### Band gap, formation energy and mean nearest-neighbour distance of crystals of space group I-4

Here 20 crystals of space group I-4 appear with their band gap, formation energy and mean nearest-neighbour distance, each computed with r2SCAN using VASP 6.6.1.

| crystal | band gap (eV) | formation energy (eV/atom) | mean nearest-neighbour distance (Å) |
|---|---|---|---|
| TiGeO4 | 4.58 | −2.4892 | 1.7520 |
| ZrHfSiGeO8 | 4.87 | −3.1472 | 1.7832 |
| ZrHfTiSiO8 | 3.53 | −3.5111 | 1.8165 |
| NaScW2O8 | 3.67 | −2.6429 | 1.8892 |
| ZrHfNbAlO8 | 3.38 | −3.4700 | 1.8906 |
| NaInW2O8 | 2.64 | −2.2008 | 1.8951 |
| Sr2WTeO8 | 3.74 | −2.4314 | 1.9406 |
| Hf2NbVO8 | 0.90 | −3.3395 | 1.9545 |
| CsLiTeO4 | 3.69 | −1.6191 | 2.0190 |
| CuAgHgSiS4 | 0.61 | −0.4577 | 2.2675 |
| In4SeC2S | 0.79 | 0.0061 | 2.3052 |
| Mg2SiGeP4 | 1.73 | −0.4638 | 2.3317 |
| GaInAg2S4 | 1.15 | −0.6087 | 2.3792 |
| Ga4Si2SeS | 1.49 | −0.3204 | 2.4055 |
| TiSnSe4 | 0.82 | −0.7067 | 2.4269 |
| BeSn2PbAs4 | 0.00 | −0.0152 | 2.4628 |
| MgAg2SiTe4 | 1.30 | −0.3444 | 2.6350 |
| ZnGaInTe4 | 1.40 | −0.4834 | 2.6750 |
| ZnCdSn2Sb4 | 0.00 | −0.0923 | 2.7233 |
| CdHg4Te4Se | 0.00 | −0.2713 | 2.7684 |

Averaged over the 9 crystals that contain oxygen, the band gap is 3.44 eV. The remaining crystals average 0.84 eV. A larger band gap tends to go with a smaller mean nearest-neighbour distance. Compare ZnGaInTe4 with CuAgHgSiS4: ZnGaInTe4 has the larger band gap (1.40 eV versus 0.61 eV) but the larger mean nearest-neighbour distance (2.6750 Å versus 2.2675 Å).